Values of mean nearest-neighbour distance, maximum zone-centre phonon frequency without LO shift and density of states near the Fermi level are given for 11 crystals of space group P3m1. All were calculated with r2SCAN in the unnamed code.

```
crystal     mean nearest-neighbour distance (Å)  max. phonon at Γ, no LO shift (cm⁻¹)  DOS within 0.2 eV of the Fermi level (states/eV per atom)
Al2RhIr                                  2.4895                                 388.6                                                      0.612
NbVC                                     2.0903                                 633.2                                                      0.407
VSiC2                                    1.9034                                 819.3                                                      0.372
TiTa3Al2C2                               2.3275                                 671.4                                                      0.322
Zr3HfAl2C2                               2.4715                                 577.2                                                      0.305
GeSn2C                                   2.3275                                 531.5                                                      0.161
Ge3C                                     2.1259                                 622.0                                                      0.144
Ga2InSb2P                                2.5504                                 336.9                                                      0.073
InBP2                                    2.1348                                 711.3                                                      0.046
Al4PN3                                   1.9429                                 779.6                                                      0.035
Ga4Sb3As                                 2.5776                                 249.7                                                      0.026
```

Across the table, the density of states near the Fermi level ranges from 0.026 states/eV per atom for Ga4Sb3As to 0.612 states/eV per atom for Al2RhIr. No clear relation between density of states near the Fermi level and mean nearest-neighbour distance is seen in this table. Mean density of states near the Fermi level: 0.051 states/eV per atom for the 3 crystals that contain phosphorus, 0.294 states/eV per atom for the rest.

Not all of the crystals listed are necessarily obtainable, and calculations of this kind cannot decide this. Some exist only on paper.